### Data set: ionisation energy and band gap of films that contain phosphorus

This data set contains 18 films that contain phosphorus. For each, the unnamed code with r2SCAN provides the calculated ionisation energy and band gap. A prior relaxation with PBE provides the crystal structures for these calculations.

| crystal | crystal structure | film | ionisation energy (eV) | band gap (eV) |
|---|---|---|---|---|
| Al5P3N2(11-20) | R3m | 3.6 Å | 5.8 | 2.34 |
| Li3PSe2S2(100) | P-42_1m | 12.3 Å | 6.2 | 2.25 |
| Ga3InP4(11-20) | P3m1 | 4.0 Å | 6.0 | 2.21 |
| GaIn4P5(11-20) | R3m | 4.2 Å | 5.7 | 2.13 |
| In2AsP(11-20) | R3m | 4.3 Å | 5.5 | 2.00 |
| Ga5AsP4(11-20) | R3m | 7.9 Å | 5.5 | 1.49 |
| In5As2P3(010) | Cm | 8.6 Å | 5.3 | 1.34 |
| Ga5InAs3P3(10-10) | P31m | 6.0 Å | 5.7 | 1.23 |
| Al2AsP(11-20) | R3m | 9.9 Å | 5.8 | 1.21 |
| In5AsP4(100) | Imm2 | 6.4 Å | 5.4 | 0.92 |
| AlGaPN(11-20) | R3m | 3.5 Å | 5.0 | 0.91 |
| Ga6Sb3AsP2(10-10) | P31m | 12.5 Å | 4.8 | 0.85 |
| In4P3N(11-20) | R3m | 6.1 Å | 5.3 | 0.83 |
| Al3InSb2P2(010) | Cm | 6.3 Å | 5.4 | 0.58 |
| Cu2P2O7(110) | C2/m | 15.6 Å | 6.7 | 0.51 |
| In2SbP(11-20) | P3m1 | 17.8 Å | 4.7 | 0.43 |
| BaCaGa4P4(11-20) | P-3m1 | 7.9 Å | 3.4 | 0.30 |
| Cs4PBr(11-20) | R-3m | 15.6 Å | 1.8 | 0.19 |

The ionisation energy ranges from 1.8 eV for Cs4PBr(11-20) to 6.7 eV for Cu2P2O7(110). The data show a tendency for the band gap to follow the ionisation energy, so crystals with a higher ionisation energy mostly show a larger band gap. Compare Cu2P2O7(110) with In5As2P3(010): Cu2P2O7(110) has a higher ionisation energy (6.7 eV against 5.3 eV), and still its band gap is smaller (0.51 eV against 1.34 eV). The ionisation energy hardly separates GaIn4P5(11-20) (5.7 eV) from Al2AsP(11-20) (5.8 eV), yet their band gaps differ clearly, at 2.13 eV and 1.21 eV.